**Computed mean nearest-neighbour distance and formation energy of crystals of space group R-3m**

This page collects 13 crystals of space group R-3m together with their mean nearest-neighbour distance and formation energy, which we calculated with PET-OMat-S using UPET.

\begin{tabular}{lrr}
\hline
crystal & mean nearest-neighbour distance (Å) & formation energy (eV/atom) \\
\hline
NaBiTe2 & 3.20 & -0.54 \\
AlInBi2 & 3.03 & 0.14 \\
CdPb3Se4 & 3.03 & -0.54 \\
ErTlSe2 & 2.98 & -1.38 \\
La2AlAg5 & 2.96 & -0.23 \\
Mg6Sb3As & 2.75 & -0.29 \\
Li3Ga2 & 2.65 & -0.33 \\
Al3Ru & 2.62 & -0.23 \\
CrFeCu4Ge2 & 2.54 & 0.19 \\
Fe4Rh & 2.47 & 0.10 \\
Sc2Al2InN5 & 2.18 & -1.14 \\
Nb3V2N5 & 2.13 & -0.95 \\
NbB2 & 1.97 & -0.57 \\
\hline
\end{tabular}

Knowing the mean nearest-neighbour distance of a crystal here does not tell you much about its formation energy, since the two are not related in any obvious way. ErTlSe2 and La2AlAg5 have nearly the same mean nearest-neighbour distance, 2.98 Å and 2.96 Å, yet their formation energy differs clearly, at -1.38 eV/atom and -0.23 eV/atom. CrFeCu4Ge2 shows the highest formation energy in this set, 0.19 eV/atom, and ErTlSe2 the lowest, -1.38 eV/atom.